## Crystals of space group Cmcm: maximum atomic spin moment and band gap on the k-point mesh

Using VASP 6.6.1 with r2SCAN, the maximum atomic spin moment and band gap on the k-point mesh were calculated for 11 crystals of space group Cmcm, and the results are collected in the table below. Before these calculations, the crystal structures were relaxed with PBE+U, which is another method. Zero stands for any gap under 0.1 eV.

```
crystal     max. spin moment of an atom (μB)  gap on the k-point mesh (eV)
CaMgV2O6                                 0.9                           0.0
GaNi2BiO5                                1.7                           0.0
Na4CrPdO5                                2.0                           0.2
Rb3CoPdO4                                1.8                           1.0
CrCd2PO6                                 2.9                           0.1
MnAg4AuO5                                3.6                           0.3
Sr3NiRu2O9                               1.7                           0.6
MnI2O7                                   2.9                           0.5
Mn2SnO5                                  3.7                           0.6
La3VPbO8                                 0.0                           2.8
Cs2VF6                                   1.0                           0.8
```

Taking only the 3 crystals that contain vanadium, the mean band gap on the k-point mesh comes out as 1.2 eV, compared with 0.4 eV for the remaining ones. Knowing the band gap on the k-point mesh of a crystal here does not say much about its maximum atomic spin moment.